## Crystals that contain selenium: minimum direct gaps

Calculations with PBE, carried out in VASP, provide the minimum direct gaps of the 8 crystals that contain selenium listed in the table below. Structural relaxation had been carried out beforehand with PBEsol, and the resulting structures were used without further change. The column for the mean atomic mass is derived from the formula of each crystal rather than from the calculations.

\begin{tabular}{lrrr}
\hline
crystal & structure & mean atomic mass (u) & minimum direct gap (eV) \\
\hline
Li2CdSiSe4 & I-4 & 58.78 & 2.6 \\
LiAgSe3C & Cc & 60.62 & 1.3 \\
Zn2Cd2SeS3 & P3m1 & 66.34 & 0.9 \\
Cd8SeS7 & P3m1 & 75.17 & 0.8 \\
Li2GePbSe4 & I-4 & 76.20 & 1.2 \\
Zn3CdSe4 & Pm & 78.05 & 1.1 \\
GeSn4Te4Se & R3m & 113.68 & 0.2 \\
Pb3Te2Se & P-3m1 & 159.30 & 0.6 \\
\hline
\end{tabular}

The largest minimum direct gap in the table belongs to Li2CdSiSe4, at 2.6 eV, while the smallest is that of GeSn4Te4Se, at 0.2 eV. As a general tendency, rather than a rule, the crystals with a larger minimum direct gap are those with a lower mean atomic mass. The tendency does not hold for Li2GePbSe4 and Zn2Cd2SeS3. The minimum direct gap is 1.2 eV for Li2GePbSe4 and 0.9 eV for Zn2Cd2SeS3, but the mean atomic mass of Li2GePbSe4, 76.20 u, is higher than the 66.34 u of Zn2Cd2SeS3. Separating the 3 crystals that contain lithium from the remainder gives mean values of the minimum direct gap of 1.7 eV and 0.7 eV, respectively.